# Calculated effective hole mass and band gap of crystals that contain sodium

The table below lists the calculated effective hole mass and band gap of 15 crystals that contain sodium, obtained with LDA in CP2K 2026.2. The mean atomic mass in the table requires no calculation, since it follows from the formula.

| crystal | hole mass (mₑ) | band gap (eV) | mean atomic mass (u) |
|---|---|---|---|
| Na4GeO3 (Cc) | 1.7 | 1.9 | 26.6 |
| NaAgCl2 (P-3m1) | 1.2 | 1.3 | 50.4 |
| NaCl (rock salt) | 1.2 | 5.0 | 29.2 |
| K7NaS4 (P-43m) | 2.9 | 2.3 | 35.4 |
| NaTlS2 (R-3m) | 0.7 | 0.7 | 72.9 |
| Na2MgSe2 (Ibam) | 0.5 | 1.9 | 45.6 |
| KNa5Sb2 (P3m1) | 0.6 | 0.4 | 49.7 |
| Na8Se3O (Pm-3m) | 1.2 | 1.6 | 36.4 |
| Na2GeO3 (Cmc2_1) | 2.9 | 3.2 | 27.8 |
| NaScO2 (R-3m) | 1.0 | 4.1 | 25.0 |
| NaYS2 (R-3m) | 0.5 | 2.1 | 44.0 |
| Na2In3AgS6 (C2/m) | 0.4 | 0.6 | 57.6 |
| NaBrF (I4/mmm) | 1.0 | 0.5 | 40.6 |
| NaMgAs (P4/nmm) | 0.2 | 1.0 | 40.7 |
| Na2ZnSe2 (Ibam) | 0.5 | 1.8 | 53.9 |

Broadly, crystals with a higher mean atomic mass tend to have a smaller band gap. Na2ZnSe2 does not fit this tendency: its mean atomic mass is higher than that of NaBrF (53.9 u against 40.6 u), yet its band gap is larger (1.8 eV against 0.5 eV). The largest band gap in the table belongs to NaCl (5.0 eV), and the smallest to KNa5Sb2 (0.4 eV).